## Comparison of mean nearest-neighbour distance and lattice parameter c across crystals of the CdI2 type

The table below lists the mean nearest-neighbour distance and lattice parameter c of 12 crystals of the CdI2 type, as calculated with PBE+D3(BJ) in the unnamed code.

```
crystal  mean nearest-neighbour distance (Å)   c (Å)
HfO2                                    2.11  4.6625
IrS2                                    2.36  4.7151
MoS2                                    2.42  5.8059
TaS2                                    2.47  5.7962
HfS2                                    2.54  5.7678
TaSe2                                   2.59  6.1475
NbSe2                                   2.60  6.1231
HfSe2                                   2.67  6.0873
ZrSe2                                   2.68  6.0317
SiTe2                                   2.71  6.5143
HfTe2                                   2.87  6.5677
ZrTe2                                   2.89  6.5376
```

As a rule, though not without exceptions, the lattice parameter c is larger for those crystals whose mean nearest-neighbour distance is larger. If ZrSe2 is compared with TaSe2, the tendency is seen to be reversed. The mean nearest-neighbour distance of ZrSe2 (2.68 Å) is larger than that of TaSe2 (2.59 Å), whereas its lattice parameter c (6.0317 Å) is smaller than that of TaSe2 (6.1475 Å). Along HfO2 2.11 Å, HfS2 2.54 Å, HfSe2 2.67 Å, HfTe2 2.87 Å, where one element moves down its group while the rest is kept fixed, the mean nearest-neighbour distance increases steadily.